# Crystals that contain zinc: minimum direct gap and effective electron mass

We calculated the minimum direct gap and effective electron mass for 7 crystals that contain zinc, using r2SCAN+D3(BJ) in the unnamed code, and collected the results in the table that follows. The crystal structures were relaxed beforehand with r2SCAN, and these calculations start from those structures. The mean atomic mass is just the formula worked out, not something the calculations produce.

```
crystal	mean atomic mass (u)	minimum direct gap (eV)	electron mass (mₑ)
MgZn2Cd2Te5 (R3m)	101.79	1.296	0.12
Zn2Cd3Se2S3 (R3m)	72.21	1.213	0.14
Zn5Te4Se (R3m)	91.63	1.178	0.14
Zn2BeSe2S (P3m1)	54.96	2.534	0.18
Mg2Zn3CdO6 (Cm)	37.76	1.619	0.25
Zn3Al2SnO8 (Cm)	35.49	2.375	0.30
HfZnO3 (R-3)	58.37	4.867	0.41
```

- Looking across the table, a larger minimum direct gap tends to come with a larger effective electron mass.
- Compare MgZn2Cd2Te5 with Zn5Te4Se. The minimum direct gap is larger for MgZn2Cd2Te5 (1.296 eV against 1.178 eV), but the effective electron mass of MgZn2Cd2Te5 is smaller (0.12 mₑ against 0.14 mₑ).
- Of all the crystals here, the effective electron mass is largest for HfZnO3 (0.41 mₑ) and smallest for MgZn2Cd2Te5 (0.12 mₑ).
- If you split the table, the 3 crystals that contain oxygen come to a mean effective electron mass of 0.32 mₑ, and the rest to 0.15 mₑ.